Crystals of three elements: minimum optical phonon frequency and Drude plasma energy

For 10 crystals of three elements, we worked out the minimum optical phonon frequency and Drude plasma energy. The method was PBEsol, and the program was VASP 6.6.1. The table shows the values.

```
crystal	structure	min. optical phonon at Γ (cm⁻¹)	Drude plasma energy (eV)
NbCo2Mo	P4mm	152.55	5.4
AlNiCu2	F-43m	173.75	7.9
AgAu2Sn	P-6m2	77.74	7.1
Li2AlRh	F-43m	235.23	6.6
YGaAu	P6_3/mmc	31.12	5.2
Ta2NbMo3	P4/mmm	73.56	7.9
Ta2Si3Ge	P4mm	130.02	5.5
Ta2MoN3	P-6	141.65	4.2
SrAl2Si2	P-3m1	107.28	2.1
ZrTaSi	Ima2	107.25	4.0
```

The minimum optical phonon frequency does not tell us much about the Drude plasma energy in this table. There is no clear pattern. The minimum optical phonon frequency is highest for Li2AlRh, at 235.23 cm⁻¹. It is lowest for YGaAu, at 31.12 cm⁻¹.